**Ionisation energy, electron affinity and mean nearest-neighbour distance of films with (100) faces**

For 8 films with (100) faces I give here the ionisation energy, electron affinity and mean nearest-neighbour distance. The values come from my own calculations with HSE06, run in the unnamed code.

```
crystal           crystal structure    film  ionisation energy (eV)  electron affinity (eV)  mean nearest-neighbour distance (Å)
Sr3SiO(100)                    Pnma  10.6 Å                     2.0                     1.5                                 2.63
TaZn2N3(100)                 Cmc2_1   9.7 Å                     6.2                     2.8                                 1.93
SrS3(100)                      Aea2  16.9 Å                     5.0                     2.9                                 2.30
Mg2Zn2HgSe5(100)              I-4m2   4.1 Å                     6.1                     3.4                                 2.44
Ag3PSe4(100)                 Pmn2_1  11.8 Å                     5.9                     3.8                                 2.36
Ag3AsS4(100)                 Pmn2_1  11.6 Å                     6.4                     4.1                                 2.30
ZnGeO3(100)                    Pnma  10.1 Å                     7.6                     4.3                                 1.87
AlCu2BS4(100)                   I-4  10.1 Å                     6.2                     4.5                                 2.03
```

On the whole, the ionisation energy is higher where the electron affinity is larger. Compare Ag3PSe4(100) and TaZn2N3(100). Although the electron affinity of Ag3PSe4(100) (3.8 eV) is larger than that of TaZn2N3(100) (2.8 eV), the ionisation energy of Ag3PSe4(100) (5.9 eV) is lower than that of TaZn2N3(100) (6.2 eV).